Ionisation energy, mean nearest-neighbour distance, surface energy and minimum direct gap of films with (010) faces

The table lists ionisation energy, mean nearest-neighbour distance, surface energy and minimum direct gap for 8 films with (010) faces, calculated with PBEsol in the unnamed plane-wave code.

| crystal | crystal structure | film | ionisation energy (eV) | mean nearest-neighbour distance (Å) | surface energy (J/m²) | minimum direct gap (eV) |
|---|---|---|---|---|---|---|
| Cs2CuAuO2(010) | C2/m | 5.8 Å | 2.1 | 2.1732 | 0.2 | 0.9 |
| Ga2O3(010) | Pbcn | 7.5 Å | 6.6 | 1.9042 | 1.6 | 1.0 |
| AlGa2In2P5(010) | Cm | 7.9 Å | 5.4 | 2.3754 | 0.8 | 1.4 |
| AlGaInP3(010) | Imm2 | 7.9 Å | 5.4 | 2.3735 | 0.8 | 1.5 |
| Ga2In2BiP3(010) | Cm | 4.1 Å | 5.1 | 2.4038 | 0.4 | 1.5 |
| Zn2SeS(010) | Cm | 5.8 Å | 5.8 | 2.3041 | 0.5 | 2.2 |
| Nb2O5(010) | Pmmn | 12.9 Å | 5.8 | 1.8620 | 0.7 | 2.3 |
| SiGeO4(010) | Cmmm | 6.1 Å | 8.0 | 1.7777 | 0.9 | 2.5 |

The ionisation energy of SiGeO4(010), 8.0 eV, is the highest in the table. That of Cs2CuAuO2(010), 2.1 eV, is the lowest. Surface energy and ionisation energy tend to rise together: where surface energy is higher, ionisation energy is mostly higher. Against the tendency: surface energy 0.8 J/m² for AlGa2In2P5(010) and 0.5 J/m² for Zn2SeS(010), ionisation energy 5.4 eV and 5.8 eV. The ionisation energy of AlGa2In2P5(010) is thus lower despite its higher surface energy.